## Table of formation energy and density of states near the Fermi level for crystals of three elements

We computed the formation energy and density of states near the Fermi level of 12 crystals of three elements at the PBEsol level in the unnamed code, and the table gathers the values. The mean atomic mass is not produced by the calculations but is fixed by the formula.

```
crystal	structure	mean atomic mass (u)	formation energy (eV/atom)	DOS within 0.2 eV of the Fermi level (states/eV per atom)
TiTaSi	P3m1	86	-0.118	0.87
Mn3CdGe2	P6/mmm	70	0.076	0.69
LaZnTl	P6_3/mmc	136	-0.385	0.64
SiGeSn	P3m1	73	0.107	0.05
ScVH2	Pmmm	24	-0.274	0.56
BaPtSb	P-6m2	151	-0.928	0.68
NbW2Mo3	C2/m	125	-0.056	0.48
PtTeSe	P-3m1	134	-0.390	0.39
Pt2SiGe	P2_1	123	-0.463	0.31
LaRu3Si2	P6/mmm	83	-0.649	0.93
Ta6Si2Ge	P-62m	135	-0.379	0.86
Hf2Cr3N5	I4/mmm	58	-1.000	0.54
```

We find no clear relation between the formation energy and the density of states near the Fermi level in this table. Looking at the density of states near the Fermi level, the largest value belongs to LaRu3Si2 (0.93 states/eV per atom) and the smallest to SiGeSn (0.05 states/eV per atom).